In the table that follows, 9 films that contain silicon are listed together with their band gap and ionisation energy, as calculated with HSE06 in VASP. Prior to these calculations, the structures had been relaxed with PBE.

```
crystal          crystal structure                   film  band gap (eV)  ionisation energy (eV)
SiSn(100)                     Pmm2       14.9 Å, H-capped          1.320                     4.8
Si3GeSn2(11-20)               P3m1        8.4 Å, H-capped          1.819                     5.1
SiGeSn(010)                     Cm        4.2 Å, H-capped          2.550                     5.4
Si3N4(0001)                 P6_3/m                  7.3 Å          3.188                     6.6
SiS2(110)                    I-42d                 13.4 Å          3.524                     7.5
BeSiN2(110)                  I-42d                  7.2 Å          3.611                     6.9
MgSiN2(010)                 Pna2_1                 16.2 Å          4.256                     6.4
SiCO4(110)                  C222_1                 13.5 Å          5.080                    10.0
Si3S2O4(100)                     –  8 Å, S at the surface          5.837                     7.5
```

Of all entries, the band gap of Si3S2O4(100) is the largest, with 5.837 eV. The band gap of SiSn(100) is the smallest, with 1.320 eV. The band gap and the ionisation energy are broadly related in the same sense, a larger band gap usually going with a higher ionisation energy. Comparison of MgSiN2(010) with SiS2(110) shows a departure from this pattern. The band gap of MgSiN2(010) is larger (4.256 eV compared with 3.524 eV), whereas its ionisation energy is lower (6.4 eV compared with 7.5 eV). The mean band gap is 1.896 eV among the 3 crystals that contain tin and 4.249 eV among the remaining ones.